**Crystals of two elements: mean nearest-neighbour distance, band gap and formation energy**

For 8 crystals of two elements, the table gives the mean nearest-neighbour distance, band gap and formation energy. These are calculated values, obtained with WC in SIESTA 5.4.2. Unlike the other columns, the mean atomic mass needs no calculation of this kind, since the formula alone fixes it.

```
crystal,mean atomic mass (u),mean nearest-neighbour distance (Å),band gap (eV),formation energy (eV/atom)
TiO2 (P4_2/nmc),26.62,1.90,2.37,-3.235
ZrO2 (P4_2/nmc),41.07,2.09,3.91,-3.705
YN (P6_3/mmc),51.46,2.31,0.59,-1.972
PtS (P4_2/mmc),113.57,2.32,0.23,-0.464
YF3 (Fm-3m),36.48,2.39,5.79,-4.039
Si4Sn (R3m),46.21,2.40,0.00,0.117
Zn2Sn (antifluorite),83.16,2.74,0.00,0.298
Ag3Pd (Cu3Au type),107.51,2.84,0.00,-0.046
```

The band gap and the formation energy tend to move in opposite directions: crystals with a larger band gap usually have a lower formation energy. The band gaps here come from WC, which usually gives smaller values than measurement does.